The following table reports calculated values of the maximum zone-centre phonon frequency without LO shift, volume per atom and shear modulus for 11 crystals that contain tantalum, obtained at the PET-MAD-S 1.6 level in UPET.

\begin{tabular}{lrrrr}
\hline
crystal & structure & max. phonon at Γ, no LO shift (cm⁻¹) & volume per atom (Å³) & shear modulus (GPa) \\
\hline
Ta2I & C2/m & 211.92 & 21.435 & 57.93 \\
TaNbN2 & P4/mmm & 427.57 & 10.697 & 74.41 \\
TaW2MoSi8 & P2/m & 416.75 & 13.547 & 161.85 \\
Ti3TaC4 & Pm-3m & 587.64 & 10.473 & 176.43 \\
TaRuGe & P4/nmm & 268.49 & 16.024 & 95.84 \\
Ta2S5 & Pbam & 498.55 & 26.634 & 13.19 \\
HfTa2Nb2C5 & R-3m & 637.14 & 11.412 & 158.24 \\
HfTaAl4 & F-43m & 543.01 & 16.149 & 107.71 \\
Ta5Nb & P2/m & 159.22 & 18.177 & 30.73 \\
TaMo2 & P-3m1 & 190.57 & 16.417 & 83.17 \\
Ta2PN2Cl & Pc & 708.31 & 14.266 & 61.94 \\
\hline
\end{tabular}

In most of these crystals a larger volume per atom is matched by a lower shear modulus, although this holds as a tendency rather than a rule. One departure from the trend concerns HfTaAl4 and TaNbN2. Although the volume per atom of HfTaAl4 is larger, at 16.149 Å³ compared with 10.697 Å³, its shear modulus is higher, 107.71 GPa against 74.41 GPa. At one end of the range of shear moduli stands Ti3TaC4 with 176.43 GPa, at the other Ta2S5 with 13.19 GPa.